Calculations with PET-OMAD-S in UPET 0.3.1 were carried out for 12 crystals that contain caesium, and the resulting mean nearest-neighbour distance and density are tabulated below. Unlike the other values, the mean atomic mass is obtained from the formula alone.

```
crystal              mean nearest-neighbour distance (Å)  mean atomic mass (u)  density (g/cm³)
CsNaICl (P4/mmm)                                   3.221                  79.6            3.111
Cs2TiCl6 (Fm-3m)                                   2.621                  58.5            3.309
CsKSiF6 (F-43m)                                    2.011                  34.9            3.315
CsN3 (P4/mmm)                                      1.695                  43.7            3.319
Cs2ClF (P4/mmm)                                    3.268                  80.1            3.805
Cs2SnPbCl6 (P4/mmm)                                2.997                  80.4            3.875
Cs3AuS (P6_3/mmc)                                  3.375                 125.6            4.287
CsBrF (I4/mmm)                                     2.569                  77.3            4.305
Cs2NaScI6 (Fm-3m)                                  3.140                 109.5            4.373
Cs2Tl2BrCl5 (I4mm)                                 2.872                  93.2            4.484
Cs2LiSbI6 (Fm-3m)                                  3.169                 115.6            4.689
CsCd4As3 (R-3m)                                    2.792                 100.9            6.124
```

- The density mostly increases along with the mean atomic mass.
- An exception is CsNaICl: its mean atomic mass is higher than that of CsN3 (79.6 u against 43.7 u), yet its density is lower (3.111 g/cm³ against 3.319 g/cm³).
- Although the atoms of CsNaICl are heavier on average than those of CsN3, its density is lower. The atoms of CsNaICl take up more room: 42.461 Å³ per atom, against 21.878 Å³.
- The highest density in the table is found for CsCd4As3 (6.124 g/cm³), the lowest for CsNaICl (3.111 g/cm³).